## Crystals that contain phosphorus: band gap on the k-point mesh and maximum atomic spin moment

For 12 crystals that contain phosphorus, the band gap on the k-point mesh and maximum atomic spin moment were calculated with PBE+U using VASP, and the results are given below. Zero stands for any gap under 0.1 eV. The mean atomic mass is not a calculated result but follows from the formula.

```
crystal      structure  gap on the k-point mesh (eV)  max. spin moment of an atom (μB)  mean atomic mass (u)
NiSnP2O8        Pmc2_1                          2.26                               1.8                  30.6
NaVPO4            C2/c                          2.52                               2.7                  24.1
Cr2RhP2O10      P2_1/c                          0.63                               2.9                  28.6
Fe3P2O8         P2_1/c                          3.61                               3.8                  27.5
MnCoP2O8        P2_1/m                          0.72                               3.9                  25.3
Ca2FePO6        Cmc2_1                          1.99                               4.2                  26.3
FePbPO5           C2/m                          1.95                               4.3                  46.8
Mn3P4O6F6        I-43m                          1.76                               4.7                  26.2
EuRu4P12          Im-3                          0.00                               6.6                  54.6
EuIr4P4       P4_2/nmc                          0.00                               6.7                 116.1
Gd3Pd20P6        Fm-3m                          0.00                               6.9                  96.1
Gd3Al2Sb3P6      I-43m                          0.00                               7.0                  76.9
```

Averaged over the 8 crystals that contain oxygen, the band gap on the k-point mesh is 1.93 eV. For the rest it is 0.00 eV. Across the table, the maximum atomic spin moment tends to be smaller in crystals whose band gap on the k-point mesh is larger. Ca2FePO6 departs from this pattern relative to Cr2RhP2O10. Its band gap on the k-point mesh is larger, 1.99 eV against 0.63 eV, while its maximum atomic spin moment is larger, 4.2 μB against 2.9 μB.